**Crystals of space group I-42m that contain phosphorus and their calculated Young's modulus and lattice parameter c**

The Young's modulus and lattice parameter c of the 13 crystals of space group I-42m that contain phosphorus in the following table are calculated values, obtained with PBEsol as implemented in VASP 6.6.1.

```
crystal    Young's modulus (GPa)    c (Å)
B4AsP3                    350.54   9.1635
B4Sb2AsP                  249.50   9.9375
Ga4AsP3                   125.72  10.9784
Al4AsP3                   112.47  11.0414
Li3PO4                    111.52   8.2215
Al3InP4                   107.53  11.1176
Ga4SbAs2P                 104.00  11.3873
Al4SbAs2P                  95.69  11.4522
In2CdSnP4                  80.90  11.6595
In4AsP3                    79.59  11.8598
In4SbP3                    73.87  12.0410
In4BiP3                    67.42  12.1228
In4GeP2Te                  62.93  12.3058
```

- In general, a higher Young's modulus goes along with a smaller lattice parameter c in this set.
- B4Sb2AsP and Li3PO4 go against this: B4Sb2AsP has the higher Young's modulus of the two (249.50 GPa against 111.52 GPa), yet its lattice parameter c is larger (9.9375 Å against 8.2215 Å).
- Averaged over the 6 entries that contain indium, the Young's modulus is 78.71 GPa, compared with 164.21 GPa for the rest.
- Al4AsP3 and Li3PO4 have nearly the same Young's modulus, 112.47 GPa and 111.52 GPa, but clearly different values of the lattice parameter c, 11.0414 Å and 8.2215 Å.